## A table of effective hole mass and band gap for crystals of four elements

Below are 8 crystals of four elements with their effective hole mass and band gap, each calculated with PBEsol using VASP. The structures used here come from an earlier relaxation with r2SCAN.

| crystal | structure | hole mass (mₑ) | band gap (eV) |
|---|---|---|---|
| Ba3BPO7 | P6_3mc | 1.913 | 3.5 |
| Hf2Si2SO7 | Cm | 1.506 | 3.3 |
| Rb2TaAgS4 | Fddd | 1.497 | 2.5 |
| ZrHf2TiO8 | R3m | 0.739 | 1.9 |
| Mg3Zn2Cd3S8 | Pm | 0.495 | 1.8 |
| Mg3Zn2Cd3Se8 | Pm | 0.310 | 1.1 |
| Ge2SnTe2Se | P3m1 | 0.234 | 0.4 |
| Zn2Ge2AsP3 | C2 | 0.169 | 1.0 |

Crystals with a larger effective hole mass mostly have a larger band gap as well, though the trend is not strict. Compare Ge2SnTe2Se and Zn2Ge2AsP3. The effective hole mass is larger for Ge2SnTe2Se (0.234 mₑ against 0.169 mₑ), but the band gap of Ge2SnTe2Se is smaller (0.4 eV against 1.0 eV), contrary to the trend. The band gap is largest for Ba3BPO7, with 3.5 eV, and smallest for Ge2SnTe2Se, with 0.4 eV. Crystals that contain oxygen, 3 in this table, average 2.9 eV in band gap, while the others average 1.4 eV.